All values below are calculated results, not measurements: density, mean nearest-neighbour distance and band gap of 7 crystals that contain tellurium, obtained with r2SCAN+rVV10 using VASP.

| crystal | structure | density (g/cm³) | mean nearest-neighbour distance (Å) | band gap (eV) |
|---|---|---|---|---|
| Ga2SiTe | P3m1 | 4.81 | 2.4740 | 0.000 |
| AsTeI | P3m1 | 5.70 | 2.8816 | 1.161 |
| SbTeI | P3m1 | 5.70 | 3.0588 | 1.012 |
| GeTeSe | P-3m1 | 6.03 | 2.6716 | 0.000 |
| BiTeI | P3m1 | 6.65 | 3.1204 | 1.479 |
| HfNbTe3S | P3m1 | 7.05 | 2.7355 | 0.000 |
| VWMo2Te8 | Pm | 7.91 | 2.7201 | 0.000 |

The largest mean nearest-neighbour distance in the table belongs to BiTeI (3.1204 Å), the smallest to Ga2SiTe (2.4740 Å). Sorting by mean nearest-neighbour distance roughly sorts by band gap as well, with a larger mean nearest-neighbour distance usually meaning a larger band gap. Compare SbTeI with AsTeI: mean nearest-neighbour distance 3.0588 Å against 2.8816 Å, so SbTeI has the larger mean nearest-neighbour distance. Its band gap, 1.012 eV, is still smaller than the 1.161 eV of AsTeI. Mean nearest-neighbour distance increases steadily down the group: AsTeI 2.8816 Å, SbTeI 3.0588 Å, BiTeI 3.1204 Å.